**Table of calculated effective hole mass and minimum direct gap: crystals that contain zinc**

Below are 9 crystals that contain zinc, each with its effective hole mass and minimum direct gap as calculated with PW91 in VASP. Before these calculations, we relax all crystal structures with PBEsol.

```
crystal            hole mass (mₑ)  minimum direct gap (eV)
ZnCd3Se4 (P3m1)             0.202                      0.7
Mg3Zn5O8 (P3m1)             0.945                      1.4
Zn6Cd2SeS7 (P3m1)           0.539                      1.4
Zn4SiS6 (Cc)                0.659                      1.7
Zn2AlCuS4 (I-42m)           0.592                      1.8
ScZn2CuS4 (I-42m)           1.104                      2.0
MgZnSn2O6 (R3)              2.029                      2.2
MgZnGe2O6 (R3)              2.261                      3.2
MgZnSi2O6 (R3)              2.234                      4.8
```

Crystals with a larger minimum direct gap mostly have a larger effective hole mass as well. Counter to this tendency, the effective hole mass of Zn2AlCuS4 (0.592 mₑ) is smaller than that of Mg3Zn5O8 (0.945 mₑ), even though the minimum direct gap of Zn2AlCuS4 is larger (1.8 eV vs 1.4 eV). For the 4 crystals that contain oxygen, the mean minimum direct gap comes to 2.9 eV. The remaining crystals average 1.5 eV.